The volume per atom, maximum atomic spin moment and formation energy given here for 9 crystals of space group R-3m that contain oxygen come from PBE calculations in the unnamed code. The mean atomic mass is not calculated but follows from the formula.

```
crystal     mean atomic mass (u)  volume per atom (Å³)  max. spin moment of an atom (μB)  formation energy (eV/atom)
Li2MgMn3O8                    24                 10.07                             2.466                      -2.014
Mg4CuO5                       24                  9.67                             0.622                      -2.184
Li4MnCo3O8                    24                  8.33                             1.976                      -1.560
Na2MgMn3O8                    26                 11.15                             2.488                      -1.870
Li2Mn3CoO8                    26                  9.60                             2.249                      -1.763
Mn3Cr3O8                      32                 11.07                             3.869                      -1.743
Mn3Fe3O8                      33                 11.05                             3.687                      -1.294
Zn2Cu3O5                      40                  9.85                             0.548                      -0.694
Mn3SnO                        60                 13.63                             2.786                      -0.293
```

Of these crystals, Mn3Cr3O8 has the largest maximum atomic spin moment, at 3.869 μB, and Zn2Cu3O5 the smallest maximum atomic spin moment, at 0.548 μB. Crystals with a larger volume per atom mostly have a larger maximum atomic spin moment. The tendency fails for Na2MgMn3O8 compared with Mn3Fe3O8: volume per atom 11.15 Å³ against 11.05 Å³, yet maximum atomic spin moment 2.488 μB against 3.687 μB, so its maximum atomic spin moment is smaller despite its larger volume per atom.